Table of calculated volume per atom, elastic constant C12, density and formation energy for crystals of two elements

Calculations with PET-OMat-S, carried out in UPET 0.3.1, provided the volume per atom, elastic constant C12, density and formation energy of the 17 crystals of two elements given in the table.

```
crystal,structure,volume per atom (Å³),C12 (GPa),density (g/cm³),formation energy (eV/atom)
GdY,R-3m,32.6,23,6.3,0.02
MgTe,wurtzite,34.5,28,3.7,-0.88
AlP,rock salt,16.2,44,3.0,-0.34
Ga4As3,R-3m,20.0,48,6.0,-0.01
Mg2Bi,P6/mmm,26.3,53,5.4,0.07
ZnAl4,R-3m,16.2,56,3.5,0.01
TiAl,P4/mmm,16.2,62,3.8,-0.41
TbN,rock salt,15.1,76,9.5,-1.73
Ti3Zn5,P4/mmm,15.3,80,6.4,-0.19
TiCu,R-3m,14.4,88,6.4,0.09
Cu6Au,R-3m,13.0,119,10.6,0.05
GaN,zinc blende,11.8,122,5.9,-0.52
NbCo2,cubic Laves,12.6,141,9.2,-0.15
AlRu,CsCl type,13.6,151,7.8,-0.63
HfMo2,cubic Laves,18.1,162,11.4,-0.16
IrSi,P2_13,13.6,185,13.4,-0.59
TiPt,CsCl type,16.0,188,12.6,-0.80
```

The highest elastic constant C12 in the table is found for TiPt, at 188 GPa, and the lowest for GdY, at 23 GPa. Where the elastic constant C12 is higher, the density is mostly higher too. One deviation from the trend is found when ZnAl4 is compared with GdY: with a higher elastic constant C12 (56 GPa against 23 GPa), ZnAl4 nevertheless has a density that is lower (3.5 g/cm³ against 6.3 g/cm³). Another deviation is observed for GaN and TbN. The higher elastic constant C12 is obtained for GaN (122 GPa, against 76 GPa for TbN), but the density of GaN, 5.9 g/cm³, is lower than the value of 9.5 g/cm³ obtained for TbN.